### Band gaps across a set of crystals of space group I-4m2

Calculated with revTPSS in VASP, the band gaps of 15 crystals of space group I-4m2 are collected in the table below. Structures used here come from an earlier relaxation with r2SCAN. The column of mean atomic mass needs no calculation, since it follows from the formula.

```
crystal,mean atomic mass (u),band gap (eV)
SiSn,73.4,0.00
AlIn2SbN2,67.7,0.00
B7Sb2N5,27.8,0.00
TiNbSiGeO8,30.8,0.00
Si4Ge5Pb,68.3,0.00
Si5C,25.4,0.00
In3SbAs2,102.7,0.00
Ga3SbAs2,80.1,0.18
AlIn2SbAs2,88.0,0.19
AlIn2SbP2,73.4,0.51
B7P2N5,14.8,0.53
Zn5TeSe4,77.0,1.23
ScNbSiGeO8,30.5,3.14
Hf2SiSnO8,52.6,3.66
Zr2SiSnO8,38.1,3.71
```

Across this set, the band gap does not follow the mean atomic mass in any clear way. For AlIn2SbN2 0.00 eV, AlIn2SbP2 0.51 eV, AlIn2SbAs2 0.19 eV, which differ only in one element taken further down its group, the band gap shows no steady trend.